**Crystals of space group P2/m that contain silicon: calculated formation energy, density and volume per atom**

Calculations with PBEsol in GPAW supply the formation energy, density and volume per atom of 9 crystals of space group P2/m that contain silicon, and the table collects the results. The mean atomic mass given in the table is not a result of the calculations but follows directly from the chemical formula.

```
crystal,formation energy (eV/atom),density (g/cm³),volume per atom (Å³),mean atomic mass (u)
TaW3Si8,-0.4532,9.70,13.7,79.76
W3MoSi8,-0.4795,9.01,13.4,72.68
SiSn3O8,-1.9187,6.43,11.0,42.68
ZrSiGe2O8,-2.3456,5.51,9.9,32.71
Si3SnO8,-2.3805,5.13,8.9,27.58
ZrTiSi2,-0.6288,5.12,15.8,48.82
BaLaSi4,-0.5180,4.73,22.7,64.76
TiSi3O8,-2.7820,4.21,8.6,21.68
Si5Sn,0.0781,3.25,22.1,43.19
```

On the whole, the mean atomic mass and the formation energy rise together: where the mean atomic mass is higher, the formation energy is mostly higher too, with some exceptions. Compare W3MoSi8 with Si5Sn: W3MoSi8 has the higher mean atomic mass, 72.68 u against 43.19 u, while its formation energy of -0.4795 eV/atom is lower than the 0.0781 eV/atom of Si5Sn.

Si5Sn stands out with a formation energy of 0.0781 eV/atom, the highest in the table, while the formation energy of TiSi3O8, at -2.7820 eV/atom, is the lowest. Averaged over the 4 crystals that contain oxygen, the formation energy comes to -2.3567 eV/atom. The remaining crystals give a mean of -0.4003 eV/atom.